## Crystals that contain germanium: volume per atom, band gap and density

For 8 crystals that contain germanium, the volume per atom, band gap and density were calculated in GPAW with SCAN. The results are tabulated here. Mean atomic mass is taken from the formula, not from the calculations.

```
crystal     structure  volume per atom (Å³)  mean atomic mass (u)  band gap (eV)  density (g/cm³)
WSiGe            Cmcm                 14.05                  94.9           0.00             11.2
Au2GeS3          Imm2                 22.49                  93.8           0.00              6.9
GeSe        rock salt                 21.99                  75.8           0.00              5.7
Si3Ge4Sn         P3m1                 22.95                  61.7           0.00              4.5
Si3Ge5          P-43m                 21.64                  55.9           0.58              4.3
GeS         rock salt                 19.51                  52.3           0.00              4.5
VGe2B            P3m1                 15.01                  51.8           0.00              5.7
Si5Ge4SnC2         Cm                 18.15                  47.8           0.00              4.4
```

Of all entries, WSiGe shows the highest density (11.2 g/cm³) and Si3Ge5 the lowest density (4.3 g/cm³). In most cases, the mean atomic mass is higher where the density is higher. VGe2B runs against this: its density is higher than that of Si3Ge4Sn (5.7 g/cm³ against 4.5 g/cm³), yet its mean atomic mass is lower (51.8 u against 61.7 u). Density is mean atomic mass over volume per atom. For Si3Ge4Sn the mass is larger, but the volume per atom is 22.95 Å³ against 15.01 Å³ for VGe2B, so Si3Ge4Sn comes out less dense.